Here we look at 7 crystals that contain aluminium. For each one, the table gives the density and effective hole mass, calculated with r2SCAN using VASP 6.6.1.

| crystal | structure | density (g/cm³) | hole mass (mₑ) |
|---|---|---|---|
| Al2Ga2As3P | Cm | 4.203 | 0.216 |
| Al2In2SbAs2P | P1 | 4.636 | 0.398 |
| YSc2AlN4 | Pmmm | 4.710 | 0.394 |
| AlInAs2 | P-4m2 | 4.752 | 0.170 |
| YSc2AlInN5 | C2/m | 5.532 | 0.734 |
| Y2ScAl2InN6 | C2/m | 5.568 | 0.441 |
| CaHfAl2O6 | R32 | 6.274 | 0.960 |

Of all the crystals in the table, CaHfAl2O6 has the largest effective hole mass, at 0.960 mₑ, and AlInAs2 has the smallest effective hole mass, at 0.170 mₑ. In this table, a higher density mostly comes with a larger effective hole mass. We should read this as a tendency, since not every pair of crystals follows it. AlInAs2 does not follow this pattern. Its density of 4.752 g/cm³ is higher than the 4.636 g/cm³ of Al2In2SbAs2P, yet its effective hole mass, 0.170 mₑ, is smaller than that of Al2In2SbAs2P (0.398 mₑ). We can split the table into two groups. The 3 crystals that contain arsenic have an average effective hole mass of 0.261 mₑ, and the other crystals average 0.632 mₑ.